Crystals that contain platinum: volume per atom, product of resistivity and mean free path and basal-plane Drude plasma energy

For 19 crystals that contain platinum, I calculated the volume per atom, product of resistivity and mean free path and basal-plane Drude plasma energy with r2SCAN, using the unnamed plane-wave code. The values are collected below.

```
crystal	structure	volume per atom (Å³)	resistivity × mean free path (×10⁻¹⁶ Ω m²)	basal-plane Drude plasma energy (eV)
PtIr	R-3m	14.73	4.30	8.336
Al4Pt	I4/mmm	15.39	9.91	8.113
PtSn	NiAs type	20.31	10.19	8.101
PdPt	P4/mmm	15.05	4.34	7.810
AuPt	R-3m	16.31	8.22	7.346
Al2NiPt	P4/mmm	13.07	8.34	7.197
AgPt5	P4/mmm	15.58	6.61	6.783
AlPt	I4_1/amd	14.48	14.34	6.745
AlCuPt2	P3m1	14.19	12.68	6.595
NbPtRu2	P4/mmm	14.77	8.30	6.348
Cu2AgPt	I4/mmm	13.82	10.90	6.212
NbCu2Pt	P4/mmm	14.41	6.44	6.202
SrGa3Pt	I4mm	20.48	12.76	5.968
LaPt2B2C	I4/mmm	13.51	12.85	4.687
NbPt2	I4/mmm	16.24	13.48	4.633
PdPtTe4	P-3m1	25.47	17.57	4.456
CuPt	I4_1/amd	13.60	13.30	4.325
Pt2W	I4/mmm	15.49	34.97	2.635
PtTeSe	P3m1	23.77	38.17	2.424
```

Crystals with a larger product of resistivity and mean free path tend to have a lower basal-plane Drude plasma energy, although the trend is not strict. One departure from the trend: PtSn has a larger product of resistivity and mean free path than NbCu2Pt (10.19 ×10⁻¹⁶ Ω m² versus 6.44 ×10⁻¹⁶ Ω m²), while its basal-plane Drude plasma energy is higher (8.101 eV versus 6.202 eV). A comparison of Al4Pt with AgPt5 also runs against the trend. With 9.91 ×10⁻¹⁶ Ω m² against 6.61 ×10⁻¹⁶ Ω m², Al4Pt has the larger product of resistivity and mean free path, but its basal-plane Drude plasma energy of 8.113 eV is higher than that of AgPt5, which is 6.783 eV. The highest basal-plane Drude plasma energy in the table belongs to PtIr (8.336 eV), and the lowest to PtTeSe (2.424 eV).